### Band gaps of crystals that contain oxygen

Using PBEsol in FLEUR, band gaps were calculated for 13 crystals that contain oxygen, and the table gives the results. The mean atomic mass is not a result of the calculations but follows directly from the formula. With PBEsol, calculated band gaps usually come out smaller than measured values.

<table>
<tr><th>crystal</th><th>band gap (eV)</th><th>mean atomic mass (u)</th></tr>
<tr><td>NbRhIr2O8 (Imm2)</td><td>0.0</td><td>59.02</td></tr>
<tr><td>AuSbO2 (R-3m)</td><td>0.0</td><td>87.68</td></tr>
<tr><td>Ta2NbVO8 (Cmmm)</td><td>0.0</td><td>52.81</td></tr>
<tr><td>TaNbV2O8 (P-4m2)</td><td>0.0</td><td>41.98</td></tr>
<tr><td>SmAgO2 (P6_3/mmc)</td><td>0.0</td><td>72.56</td></tr>
<tr><td>AgW2O6 (Fm-3m)</td><td>0.0</td><td>63.50</td></tr>
<tr><td>BaCu2O2 (I4_1/amd)</td><td>1.3</td><td>59.28</td></tr>
<tr><td>LaIn2BiO6 (P-3m1)</td><td>1.5</td><td>67.35</td></tr>
<tr><td>Sr2CaMoO6 (Fm-3m)</td><td>2.1</td><td>40.73</td></tr>
<tr><td>Ba2HfPbO6 (I4/m)</td><td>2.3</td><td>75.63</td></tr>
<tr><td>ZrSnPb2O6 (P4/mmm)</td><td>2.4</td><td>72.03</td></tr>
<tr><td>SrHfO3 (P4mm)</td><td>3.7</td><td>62.82</td></tr>
<tr><td>LuTaO4 (P2/c)</td><td>4.0</td><td>69.99</td></tr>
</table>

No clear link between the band gap and the mean atomic mass can be seen here. Taking the 3 crystals that contain niobium as one group, their mean band gap is 0.0 eV, against 1.7 eV for the rest.